**Calculated net spin moment per atom and density of states near the Fermi level of films that contain nickel**

The table lists net spin moment per atom and density of states near the Fermi level for 7 films that contain nickel, calculated with PBE in SIESTA 5.4.2. Structural relaxation used a different method, LDA.

| crystal | crystal structure | film | net moment per atom (μB) | DOS within 0.2 eV of the Fermi level (states/eV per atom) |
|---|---|---|---|---|
| Fe2CoNi(110) | P4/mmm | 6.8 Å | 1.86 | 1.117 |
| CdNiO2(11-20) | P3m1 | 9.8 Å | 0.50 | 0.464 |
| CoNi2CuPt2(001) | – | 12 Å, Co at the surface | 0.56 | 1.230 |
| Ni2CuPt2Ir(001) | – | 12 Å, Ir at the surface | 0.24 | 1.399 |
| FeCoNiPt(110) | P4mm | 5.5 Å | 1.49 | 1.082 |
| MnNiP(010) | Pnma | 5.2 Å | 0.92 | 0.740 |
| Fe3NiB2(110) | Fmm2 | 7.0 Å | 1.06 | 0.640 |

The largest net spin moment per atom belongs to Fe2CoNi(110) (1.86 μB), the smallest to Ni2CuPt2Ir(001) (0.24 μB). In this table, density of states near the Fermi level and net spin moment per atom show no clear relation. For the 3 crystals that contain iron, the mean net spin moment per atom comes to 1.47 μB. The remaining crystals give 0.56 μB.